## Distance to the site's neighbours and density of states near the Fermi level, calculated for point defects in crystals that contain aluminium

For 6 point defects in crystals that contain aluminium, distance to the site's neighbours and density of states near the Fermi level were calculated with N12 in VASP, and the table gives the results.

| crystal | crystal structure | defect | mean distance to neighbours (Å) | DOS within 0.4 eV of the Fermi level (states/eV per atom) |
|---|---|---|---|---|
| TiAlCu2 | Heusler | Hf-doped, cell of 32 atoms | 2.64 | 0.482 |
| Ti2AlN | P6_3/mmc | Pb-doped, cell of 32 atoms | 2.68 | 0.465 |
| NbAlRu2 | Heusler | Fe-doped, cell of 32 atoms | 2.62 | 0.135 |
| AlPt2 | Pnma | Cd-doped, cell of 24 atoms | 2.77 | 0.376 |
| AlPt | P2_13 | Au-doped, cell of 64 atoms | 2.67 | 0.172 |
| Al4Ni3Rh | P4/mmm | Co-doped, cell of 32 atoms | 2.46 | 0.470 |

The largest distance to the site's neighbours is that of Cd-doped AlPt2, at 2.77 Å, and the smallest is that of Co-doped Al4Ni3Rh, at 2.46 Å. The table shows no clear tendency connecting distance to the site's neighbours with density of states near the Fermi level. With distance to the site's neighbours 2.68 Å for Pb-doped Ti2AlN and 2.67 Å for Au-doped AlPt, the two are close, yet their densities of states near the Fermi level differ clearly: 0.465 states/eV per atom against 0.172 states/eV per atom.